Here are 12 crystals that contain copper with their density of states near the Fermi level, formation energy and refractive index at 193 nm. Every value was computed with PBEsol, and the runs were done in GPAW 26.7.0.

```
crystal	structure	DOS within 0.2 eV of the Fermi level (states/eV per atom)	formation energy (eV/atom)	refractive index at 193 nm
Mg2Cu2AsP	P-6m2	0.11	-0.3456	1.34
Co2NiCuO4	P2/m	0.45	-0.8735	1.68
AlCuTe2	R3m	0.10	-0.2326	1.33
Cu3Mo2	P4/nmm	0.64	0.1744	0.97
Ca2Cu2AsP	P-6m2	0.15	-0.8510	1.77
Ti2Cu3	P4/nmm	0.47	-0.1345	1.04
Co2CuPdO4	P2/m	0.28	-0.8754	1.51
Ta2Cu3	P4/nmm	0.74	0.0806	1.38
TiAlCu6	Pmm2	0.47	-0.1286	1.13
Cd2Cu2AsP	P-6m2	0.26	0.0689	1.02
Co2CuPtO4	P2/m	0.32	-0.8733	1.56
Nb2Cu3	P4/nmm	0.82	0.0572	1.19
```

Sorting the table by formation energy shows that the refractive index at 193 nm mostly goes the other way, so a higher formation energy tends to go with a lower refractive index at 193 nm. Compare Ta2Cu3 with Ti2Cu3: the formation energy is higher for Ta2Cu3 (0.0806 eV/atom against -0.1345 eV/atom), while the refractive index at 193 nm is higher (1.38 against 1.04). At the top of the range, the refractive index at 193 nm of Ca2Cu2AsP is highest, at 1.77. At the bottom sits Cu3Mo2, with 0.97.